**Crystals that contain cadmium compared by minimum optical phonon frequency, Poisson's ratio and longitudinal speed of sound**

We calculated the minimum optical phonon frequency, Poisson's ratio and longitudinal speed of sound of 10 crystals that contain cadmium with SevenNet-l3i5, using SevenNet 0.13.0, and collected the results in the table below.

| crystal | min. optical phonon at Γ (cm⁻¹) | Poisson's ratio | longitudinal speed of sound (km/s) |
|---|---|---|---|
| Cd3Sb2 (Pn-3m) | -31 | 0.40 | 2.672 |
| MgZn2Cd2Te5 (Imm2) | 31 | 0.33 | 3.350 |
| ZnCdHgSe3 (Imm2) | 29 | 0.35 | 3.350 |
| Zn4CdTe4Se (R3m) | 25 | 0.32 | 3.503 |
| Zn2Cd2TeSe3 (Pmm2) | 39 | 0.34 | 3.623 |
| CdGeAsP (R3m) | 51 | 0.34 | 3.801 |
| CdPbO3 (R32) | 77 | 0.35 | 4.401 |
| CdCu2SiSe2S2 (Fmm2) | 49 | 0.35 | 4.413 |
| Zn3CdO4 (Amm2) | 39 | 0.39 | 5.110 |
| CaZn4CdO6 (Cm) | 58 | 0.39 | 5.334 |

The highest minimum optical phonon frequency in the table belongs to CdPbO3 (77 cm⁻¹), and the lowest to Cd3Sb2 (-31 cm⁻¹). Crystals with a higher minimum optical phonon frequency tend to have a higher longitudinal speed of sound as well, though not in every case. For CdGeAsP against Zn3CdO4 it works the other way: the higher minimum optical phonon frequency belongs to CdGeAsP (51 cm⁻¹ against 39 cm⁻¹), but the longitudinal speed of sound of CdGeAsP is lower (3.801 km/s against 5.110 km/s). The mean minimum optical phonon frequency is 58 cm⁻¹ for the group of 3 crystals that contain oxygen, against 28 cm⁻¹ outside that group. In the phonon table, negative frequencies stand for imaginary ones, which means the structure is not stable in this form.